What follows is a table of distance to the site's neighbours and change in volume per atom for 15 lithium-doped crystals that contain tellurium, all of it calculated with PBEsol in VASP 6.6.1.

```
crystal,crystal structure,defect,mean distance to neighbours (Å),change in volume (%)
Cr2AgTe4,spinel,"Li-doped, cell of 28 atoms",2.649,-0.329
GaAgTe2,I-42d,"Li-doped, cell of 32 atoms",2.664,-0.463
Mg3Te2Se,Imm2,"Li-doped, cell of 30 atoms",2.670,-0.984
CdTe,zinc blende,"Li-doped, cell of 32 atoms",2.704,-1.246
MgCdTe2,P-4m2,"Li-doped, cell of 32 atoms",2.707,-0.889
HgCdTe2,P3m1,"Li-doped, cell of 36 atoms",2.710,-1.410
Mg2Cd3Te5,R3m,"Li-doped, cell of 30 atoms",2.712,-1.073
ZnCd2Te3,P3m1,"Li-doped, cell of 24 atoms",2.714,-0.063
MgCdHgTe3,P3m1,"Li-doped, cell of 36 atoms",2.715,-1.088
ZnGaInTe4,I-4,"Li-doped, cell of 35 atoms",2.732,-0.485
MgZnTe2,R3m,"Li-doped, cell of 28 atoms",2.732,0.237
Mg2ZnCdTe4,P3m1,"Li-doped, cell of 32 atoms",2.739,0.224
GeSb2Te4,R-3m,"Li-doped, cell of 28 atoms",2.893,-0.845
Pb2TeSe,R-3m,"Li-doped, cell of 28 atoms",3.017,-2.217
SnPb3Te4,R3m,"Li-doped, cell of 32 atoms",3.184,-1.127
```

In this table I find no clear connection between the change in volume per atom and the distance to the site's neighbours. Of all the crystals in the table, Li-doped SnPb3Te4 has the largest distance to the site's neighbours, 3.184 Å. The smallest distance to the site's neighbours, 2.649 Å, belongs to Li-doped Cr2AgTe4.